**Table: work function and density of states near the Fermi level of films that contain nickel**

This entry records the work function and density of states near the Fermi level of 8 films that contain nickel. The values came from HSE06 calculations run in the unnamed code. Structures used here came from an earlier relaxation with r2SCAN.

```
crystal            crystal structure    film  work function (eV)  DOS within 0.2 eV of the Fermi level (states/eV per atom)
NiSi2(311)                  fluorite  14.6 Å               5.003                                                      0.154
Al6NiCuPt2(11-20)               P3m1   8.3 Å               4.839                                                      0.287
Ni3Sn(10-10)                P6_3/mmc   9.1 Å               4.414                                                      0.468
NiCuAgSn(010)                 P2_1/m   4.3 Å               4.306                                                      0.443
Al4CoNiRu2(100)               I4/mmm  10.4 Å               4.801                                                      0.356
Ni2PtRu3(100)                   Pmma   5.6 Å               4.806                                                      0.942
NiPdGe2(010)                  P2_1/m   7.0 Å               4.513                                                      0.298
ZnBe6Ni(11-20)                  R-3m   9.2 Å               5.099                                                      0.223
```

- The density of states near the Fermi level ranged from 0.154 states/eV per atom for NiSi2(311) up to 0.942 states/eV per atom for Ni2PtRu3(100).
- Crystals with a larger work function mostly had a lower density of states near the Fermi level.
- Against this tendency, the density of states near the Fermi level of Ni2PtRu3(100) (0.942 states/eV per atom) was higher than that of NiCuAgSn(010) (0.443 states/eV per atom), even though Ni2PtRu3(100) had the larger work function (4.806 eV against 4.306 eV).
- Similar work function did not mean similar density of states near the Fermi level here. For Al4CoNiRu2(100) and Ni2PtRu3(100) the work function was 4.801 eV and 4.806 eV, while the density of states near the Fermi level was 0.356 states/eV per atom and 0.942 states/eV per atom.